# Germanium vacancies, outward shift of the neighbours and maximum shift of a host atom

The table holds 13 germanium vacancies with their outward shift of the neighbours and maximum shift of a host atom, all calculated with PBEsol using GPAW 26.7.0.

```
crystal   crystal structure                                                                                defect  mean outward shift of neighbours (Å)  max. shift of a host atom (Å)
GeSnTe2              P4/mmm                                                          Ge vacancy, cell of 31 atoms                                  0.08                            0.1
SiGe                     Cm   Ge vacancy (site 3 of 4), −2% biaxial strain in the (11-20) plane, cell of 31 atoms                                 -0.47                            0.8
Si3Ge                  Pmma                                                          Ge vacancy, cell of 31 atoms                                 -0.25                            0.5
Si2Ge3Sn               P3m1                                  Ge vacancy (next to 1 Si and 3 Sn), cell of 23 atoms                                 -0.36                            0.4
GeTe                    R3m                Ge vacancy, −1.5% biaxial strain in the (0001) plane, cell of 31 atoms                                 -0.01                            0.1
SiGe5Sn2               P3m1  Ge vacancy (site 1 of 5), −2.4% biaxial strain in the (0001) plane, cell of 31 atoms                                 -0.59                            2.0
Ge3Sn                 P-4m2                                  Ge vacancy (next to 2 Ge and 2 Sn), cell of 31 atoms                                 -0.40                            0.5
Si5Ge3                 Amm2   Ge vacancy (site 1 of 2), +4.5% biaxial strain in the (001) plane, cell of 31 atoms                                 -0.23                            0.3
Si7Ge5                   Cm                                            Ge vacancy (site 5 of 5), cell of 35 atoms                                 -0.61                            2.0
SiGe5N8                R-3m                                            Ge vacancy (6-fold site), cell of 27 atoms                                  0.14                            0.2
SrGe2             CdI2 type                                                          Ge vacancy, cell of 26 atoms                                 -0.40                            0.4
SiGe4                  Imm2                                            Ge vacancy (site 3 of 5), cell of 29 atoms                                 -0.53                            1.0
Si2Ge                  C2/m                                                          Ge vacancy, cell of 35 atoms                                 -0.24                            0.3
```

Crystals with a larger maximum shift of a host atom mostly have a smaller outward shift of the neighbours, though not in every case. The Ge vacancy in Si3Ge and the Ge vacancy in SrGe2 do not fit the trend: maximum shift of a host atom 0.5 Å against 0.4 Å, yet outward shift of the neighbours -0.25 Å against -0.40 Å, so the outward shift of the neighbours of the Ge vacancy in Si3Ge is larger.